For 17 films with (11-20) faces, the electron affinity, minimum direct gap and ionisation energy listed in the table are results of calculations carried out with GPAW 26.7.0 at the WC level. Before these calculations, all structures were relaxed using PBE.

| crystal | crystal structure | film | electron affinity (eV) | minimum direct gap (eV) | ionisation energy (eV) |
|---|---|---|---|---|---|
| Li2HfF6(11-20) | P-31m | 10.1 Å | 2.932 | 4.48 | 7.41 |
| LiTaO3(11-20) | R3c | 10.4 Å | 3.273 | 3.40 | 6.67 |
| ZnTe(11-20) | wurtzite | 4.4 Å | 2.988 | 2.69 | 5.68 |
| ZnS(11-20) | wurtzite | 7.7 Å | 3.714 | 2.59 | 6.31 |
| PbSb2O6(11-20) | P-31m | 8.1 Å | 4.852 | 2.16 | 7.01 |
| GaAlN2(11-20) | R3m | 6.3 Å | 3.837 | 2.12 | 5.82 |
| Zn2SeS(11-20) | R3m | 7.9 Å | 3.872 | 2.08 | 5.95 |
| CsRbH2(11-20) | R-3m | 6.6 Å | 1.084 | 2.02 | 2.93 |
| LiYNCl(11-20) | R3m | 7.0 Å | 1.660 | 2.00 | 3.66 |
| KBiS2(11-20) | R-3m | 8.3 Å | 2.471 | 1.99 | 4.42 |
| Al3SbAs2(11-20) | P3m1 | 4.2 Å | 3.568 | 1.93 | 5.36 |
| MgZnO2(11-20) | R3m | 9.8 Å | 3.828 | 1.89 | 5.63 |
| GaP(11-20) | wurtzite | 5.8 Å | 4.521 | 1.46 | 5.66 |
| In2AsP(11-20) | P3m1 | 8.6 Å | 3.958 | 1.25 | 5.19 |
| K2PdC2(11-20) | P-3m1 | 10.4 Å | 1.514 | 1.14 | 2.65 |
| B2PN(11-20) | R3m | 8.7 Å | 4.655 | 0.94 | 4.87 |
| In2PN(11-20) | P3m1 | 9.7 Å | 4.720 | 0.44 | 5.05 |

Of the crystals in the table, Li2HfF6(11-20) has the largest minimum direct gap, at 4.48 eV, while In2PN(11-20) has the smallest, at 0.44 eV. Taken together, the entries show the ionisation energy growing with the minimum direct gap in most cases, so that a larger minimum direct gap mostly goes with a higher ionisation energy. A counterexample is provided by CsRbH2(11-20), whose minimum direct gap is larger than that of GaP(11-20) (2.02 eV against 1.46 eV) while its ionisation energy is lower (2.93 eV against 5.66 eV). A further exception is found in LiYNCl(11-20) and In2AsP(11-20): LiYNCl(11-20) has the larger minimum direct gap (2.00 eV against 1.25 eV), yet its ionisation energy of 3.66 eV is lower than the 5.19 eV of In2AsP(11-20).